**Mean nearest-neighbour distance, shear modulus, formation energy and bulk modulus of crystals that contain tantalum**

Below are mean nearest-neighbour distance, shear modulus, formation energy and bulk modulus for 11 crystals that contain tantalum. All numbers come from MACE-MPA-0+D3(BJ) calculations run in MACE.

| crystal | mean nearest-neighbour distance (Å) | shear modulus (GPa) | formation energy (eV/atom) | bulk modulus (GPa) |
|---|---|---|---|---|
| Y2TaNbO8 (P2) | 1.988 | 64.99 | −3.3977 | 149 |
| La2TaNbO8 (P2) | 2.011 | 57.79 | −3.3897 | 139 |
| LaYTaNbO8 (C2) | 1.987 | 61.59 | −3.3876 | 139 |
| YTaO4 (C2/m) | 1.983 | 38.36 | −3.3825 | 148 |
| Sc3TaO7 (Cmmm) | 2.026 | 92.07 | −3.3760 | 179 |
| ScTiTaO6 (P4_2nm) | 1.983 | 95.20 | −3.3201 | 207 |
| Sr2Ta2O7 (Fd-3m) | 2.091 | 85.76 | −3.2247 | 146 |
| KNaTa2O6 (R3) | 2.048 | 40.07 | −2.8163 | 74 |
| Ca2TaBiO6 (C2/m) | 2.100 | 50.92 | −2.7695 | 139 |
| LaTaPb2O6 (R-3) | 2.166 | 35.72 | −2.5299 | 114 |
| TaNb3Sb4 (Cm) | 2.778 | 73.57 | −0.1278 | 168 |

The formation energy mostly follows the mean nearest-neighbour distance: the larger the one, the higher the other, with some exceptions. La2TaNbO8 and ScTiTaO6 go against this: La2TaNbO8 has the larger mean nearest-neighbour distance (2.011 Å against 1.983 Å), yet its formation energy is lower, −3.3897 eV/atom against −3.3201 eV/atom. The formation energy ranges from −3.3977 eV/atom for Y2TaNbO8 to −0.1278 eV/atom for TaNb3Sb4.